## Data set: density and band gap of crystals of space group P6_3mc that contain oxygen

For 9 crystals of space group P6_3mc that contain oxygen, we report the density and band gap as obtained from calculations with r2SCAN, run in VASP 6.6.1. Unlike the other columns, the mean atomic mass is not calculated in these runs. It is derived from the formula alone.

| crystal | density (g/cm³) | mean atomic mass (u) | band gap (eV) |
|---|---|---|---|
| NaTlO | 6.7 | 81.1 | 1.353 |
| CaAlBiO | 5.4 | 73.0 | 1.219 |
| CaAlSbO | 3.9 | 51.2 | 1.706 |
| CaAlAsO | 3.5 | 39.5 | 2.530 |
| Ca2SiO4 | 3.0 | 24.6 | 3.864 |
| GeSnO4 | 2.9 | 42.6 | 2.844 |
| MgO | 2.8 | 20.2 | 4.321 |
| CaAlPO | 2.7 | 28.5 | 2.746 |
| TiGeO4 | 2.3 | 30.7 | 4.829 |

A higher density mostly goes together with a smaller band gap in this set, with some exceptions. One departure from this trend is Ca2SiO4: its density of 3.0 g/cm³ is higher than that of CaAlPO (2.7 g/cm³), yet its band gap, 3.864 eV, is larger than the 2.746 eV of CaAlPO. For the 4 crystals that contain aluminium, the mean band gap comes to 2.050 eV, against 3.442 eV for the other entries. The band gap is largest for TiGeO4, with 4.829 eV, and smallest for CaAlBiO, with 1.219 eV.